**Computed formation energy, mean nearest-neighbour distance and density of crystals that contain nitrogen**

For 20 crystals that contain nitrogen I calculated the formation energy, mean nearest-neighbour distance and density with PBEsol, running the calculations in VASP 6.6.1. The results are in the table that follows. I did not calculate the mean atomic mass. It comes directly from the chemical formula.

```json
[
  {"crystal": "ZrHf3CN3 (Pmm2)", "mean atomic mass (u)": 85, "formation energy (eV/atom)": -1.7700, "mean nearest-neighbour distance (Å)": 2.25, "density (g/cm³)": 12.10},
  {"crystal": "TaNbVC2N (Pm)", "mean atomic mass (u)": 60, "formation energy (eV/atom)": -0.4439, "mean nearest-neighbour distance (Å)": 2.07, "density (g/cm³)": 9.24},
  {"crystal": "ZrMo5N6 (C2/m)", "mean atomic mass (u)": 55, "formation energy (eV/atom)": -0.7908, "mean nearest-neighbour distance (Å)": 2.15, "density (g/cm³)": 8.93},
  {"crystal": "TiTaN2O (Fmmm)", "mean atomic mass (u)": 55, "formation energy (eV/atom)": -1.3517, "mean nearest-neighbour distance (Å)": 2.01, "density (g/cm³)": 8.01},
  {"crystal": "Nb2Mo3N5 (P-6m2)", "mean atomic mass (u)": 54, "formation energy (eV/atom)": -0.8599, "mean nearest-neighbour distance (Å)": 2.18, "density (g/cm³)": 8.85},
  {"crystal": "Zr2Nb3C2N3 (R3m)", "mean atomic mass (u)": 53, "formation energy (eV/atom)": -1.2707, "mean nearest-neighbour distance (Å)": 2.22, "density (g/cm³)": 7.78},
  {"crystal": "AlInCo6N2 (P4/mmm)", "mean atomic mass (u)": 52, "formation energy (eV/atom)": -0.2707, "mean nearest-neighbour distance (Å)": 2.02, "density (g/cm³)": 8.33},
  {"crystal": "HfSiN2O (Cm)", "mean atomic mass (u)": 50, "formation energy (eV/atom)": -1.8978, "mean nearest-neighbour distance (Å)": 1.77, "density (g/cm³)": 5.92},
  {"crystal": "TiMo3N4 (R-3m)", "mean atomic mass (u)": 49, "formation energy (eV/atom)": -0.7399, "mean nearest-neighbour distance (Å)": 2.12, "density (g/cm³)": 8.38},
  {"crystal": "ZrTiMoN3 (Imm2)", "mean atomic mass (u)": 46, "formation energy (eV/atom)": -1.4116, "mean nearest-neighbour distance (Å)": 2.13, "density (g/cm³)": 7.43},
  {"crystal": "YAlGaN3 (Amm2)", "mean atomic mass (u)": 38, "formation energy (eV/atom)": -0.8474, "mean nearest-neighbour distance (Å)": 2.06, "density (g/cm³)": 5.48},
  {"crystal": "Al5In3N8 (P3m1)", "mean atomic mass (u)": 37, "formation energy (eV/atom)": -0.8520, "mean nearest-neighbour distance (Å)": 1.94, "density (g/cm³)": 5.00},
  {"crystal": "ScGaN2 (P-3m1)", "mean atomic mass (u)": 36, "formation energy (eV/atom)": -1.1143, "mean nearest-neighbour distance (Å)": 2.17, "density (g/cm³)": 5.74},
  {"crystal": "CsCdN3O6 (R3)", "mean atomic mass (u)": 35, "formation energy (eV/atom)": -0.7638, "mean nearest-neighbour distance (Å)": 1.53, "density (g/cm³)": 3.96},
  {"crystal": "TiCrCN (Pmmm)", "mean atomic mass (u)": 31, "formation energy (eV/atom)": -0.8088, "mean nearest-neighbour distance (Å)": 2.06, "density (g/cm³)": 5.74},
  {"crystal": "ZrSi3Ge2N8 (Pm)", "mean atomic mass (u)": 31, "formation energy (eV/atom)": -0.8679, "mean nearest-neighbour distance (Å)": 1.78, "density (g/cm³)": 4.26},
  {"crystal": "Al3AsN2 (Imm2)", "mean atomic mass (u)": 31, "formation energy (eV/atom)": -0.9186, "mean nearest-neighbour distance (Å)": 1.99, "density (g/cm³)": 3.79},
  {"crystal": "ScTi3N4 (Cmmm)", "mean atomic mass (u)": 31, "formation energy (eV/atom)": -1.9849, "mean nearest-neighbour distance (Å)": 2.11, "density (g/cm³)": 5.23},
  {"crystal": "Li3InN2 (I4_1/amd)", "mean atomic mass (u)": 27, "formation energy (eV/atom)": -0.1824, "mean nearest-neighbour distance (Å)": 1.94, "density (g/cm³)": 3.95},
  {"crystal": "Sc2Al4GaBN8 (I-4m2)", "mean atomic mass (u)": 24, "formation energy (eV/atom)": -1.1792, "mean nearest-neighbour distance (Å)": 1.84, "density (g/cm³)": 3.73}
]
```

On the whole, the mean nearest-neighbour distance is larger where the density is higher, though not in every case. The tendency does not hold for TaNbVC2N and Zr2Nb3C2N3. The density of TaNbVC2N is 9.24 g/cm³ and that of Zr2Nb3C2N3 is 7.78 g/cm³, but the mean nearest-neighbour distance of TaNbVC2N, 2.07 Å, is smaller than the 2.22 Å of Zr2Nb3C2N3. The tendency is likewise broken by AlInCo6N2 and ScGaN2: the density is higher for AlInCo6N2 (8.33 g/cm³) than for ScGaN2 (5.74 g/cm³), but the mean nearest-neighbour distance is smaller for AlInCo6N2 (2.02 Å) than for ScGaN2 (2.17 Å).